This log entry collects the Debye temperature and Young's modulus of 12 crystals that contain aluminium, calculated at the PBE level in VASP 6.6.1.

\begin{tabular}{lrrr}
\hline
crystal & structure & elastic Debye temperature (K) & Young's modulus (GPa) \\
\hline
Ga3AlN4 & Pm-3m & 759.29 & 371.68 \\
Li3Al2GaO6 & P31m & 583.25 & 119.06 \\
AlBiO3 & cubic perovskite & 544.43 & 287.69 \\
AlAuO2 & R-3m & 412.64 & 190.21 \\
Al4RhIr3 & Im-3m & 408.21 & 267.69 \\
TaMnAlNi & F-43m & 369.53 & 184.51 \\
Al4BiP3 & Amm2 & 369.28 & 93.42 \\
BaScAlB2O7 & R3 & 363.55 & 59.91 \\
ZnAlInS4 & R3m & 324.90 & 73.00 \\
Al2SbAs & P-4m2 & 323.04 & 83.77 \\
Al2Ga2SbAs3 & R3m & 290.25 & 74.94 \\
AlGa2Sb2As & Imm2 & 277.79 & 77.88 \\
\hline
\end{tabular}

Range of Young's modulus: from 59.91 GPa for BaScAlB2O7 up to 371.68 GPa for Ga3AlN4. Set side by side, Young's modulus and Debye temperature mostly move in the same direction, a higher Young's modulus going with a higher Debye temperature. Not every pair follows the tendency. The Young's modulus of Al4RhIr3 is higher than that of Li3Al2GaO6 (267.69 GPa versus 119.06 GPa), while its Debye temperature of 408.21 K is lower than the 583.25 K of Li3Al2GaO6. One more exception: AlGa2Sb2As has a higher Young's modulus than BaScAlB2O7 (77.88 GPa against 59.91 GPa), and yet its Debye temperature of 277.79 K is lower than BaScAlB2O7's 363.55 K. Some of these crystals exist only on paper, and the calculations here do not show which of them can be made.